Listed are 11 crystals of four elements with their minimum direct gaps, as calculated with revPBE in VASP 6.6.1. Before the calculations, each structure was relaxed with PBEsol. The mean atomic mass is not a calculated result but follows from the formula. Some of these crystals exist only on paper, and calculations of this kind cannot show which of them can be made.

| crystal | mean atomic mass (u) | minimum direct gap (eV) |
|---|---|---|
| Sc2SiGeO7 (Cm) | 27.51 | 4.72 |
| Ga2SiGeO7 (Cm) | 32.01 | 3.28 |
| SiGe2SnO8 (Cmm2) | 35.00 | 1.86 |
| In2SiGeO7 (Cm) | 40.21 | 2.68 |
| HfZn2SiO6 (R3) | 43.33 | 3.58 |
| LaLuSi2O7 (C2) | 43.82 | 4.94 |
| HfZn2GeO6 (R3) | 47.79 | 3.14 |
| Cs2LiVS4 (Fddd) | 56.49 | 1.65 |
| LiAuRe2O8 (I-4) | 58.69 | 1.23 |
| NaAuRe2O8 (I-4) | 60.03 | 1.30 |
| GeSn2Te2Se (P3m1) | 107.37 | 0.22 |

LaLuSi2O7 has the largest minimum direct gap in the table, 4.94 eV. The smallest minimum direct gap, 0.22 eV, belongs to GeSn2Te2Se. The minimum direct gap and the mean atomic mass largely run against each other: a larger minimum direct gap usually comes with a lower mean atomic mass. An exception: the minimum direct gap of LaLuSi2O7 is larger than that of Ga2SiGeO7 (4.94 eV against 3.28 eV), whereas its mean atomic mass is higher (43.82 u against 32.01 u). A further deviation concerns HfZn2SiO6 and SiGe2SnO8. Although HfZn2SiO6 has the larger minimum direct gap (3.58 eV, compared with 1.86 eV for SiGe2SnO8), its mean atomic mass is higher, at 43.33 u compared with 35.00 u for SiGe2SnO8. The mean minimum direct gap is 3.51 eV for the 6 crystals that contain silicon and 1.51 eV for the remainder.